## Results for crystals that contain oxygen, volume per atom and shear modulus

Below you'll find volume per atom and shear modulus of 8 crystals that contain oxygen, as calculated with PW91 in GPAW 26.7.0.

| crystal | volume per atom (Å³) | shear modulus (GPa) |
|---|---|---|
| BaSnO3 (cubic perovskite) | 14.49 | 91.20 |
| MgZnO2 (P4/mmm) | 9.84 | 90.23 |
| BaCaSn2O6 (Fm-3m) | 13.90 | 89.30 |
| CaSnO3 (cubic perovskite) | 13.28 | 84.72 |
| ZnO (zinc blende) | 12.22 | 41.27 |
| CdO (zinc blende) | 16.75 | 18.19 |
| HgO (wurtzite) | 18.46 | 7.97 |
| HgO (zinc blende) | 18.58 | 5.80 |

Of all entries, HgO (zinc blende) shows the largest volume per atom, 18.58 Å³, and MgZnO2 the smallest, 9.84 Å³. Crystals with a larger volume per atom mostly have a lower shear modulus, though not in every case. Compare BaSnO3 with ZnO: BaSnO3 has the larger volume per atom, 14.49 Å³ against 12.22 Å³, while its shear modulus of 91.20 GPa is higher than the 41.27 GPa of ZnO. Going down the group in ZnO 12.22 Å³, CdO 16.75 Å³, HgO (zinc blende) 18.58 Å³, the volume per atom rises at every step.